Table: density, band gap, birefringence and formation energy, crystals that contain tin

The table lists density, band gap, birefringence and formation energy for 6 crystals that contain tin, all calculated with PBEsol in the unnamed plane-wave code.

| crystal | structure | density (g/cm³) | band gap (eV) | birefringence, extraordinary less ordinary index | formation energy (eV/atom) |
|---|---|---|---|---|---|
| SnO2 | P3_221 | 5.0 | 1.778 | 0.0509 | −1.351 |
| ZrSn3O8 | I-42m | 7.0 | 1.852 | −0.0762 | −2.076 |
| SnSiO4 | F-43m | 2.6 | 2.962 | 0.0000 | −2.008 |
| ZrSnO4 | I4_1/a | 6.7 | 3.194 | −0.0985 | −2.562 |
| Zr3SnO8 | I-42m | 6.4 | 3.708 | −0.1108 | −3.030 |
| Li2SnF6 | P321 | 3.9 | 5.397 | −0.0230 | −2.737 |

Where the birefringence is higher, the formation energy tends to be higher as well. Li2SnF6 goes against this: its birefringence is higher than that of ZrSn3O8 (-0.0230 against -0.0762), yet its formation energy of −2.737 eV/atom is lower than the −2.076 eV/atom of ZrSn3O8.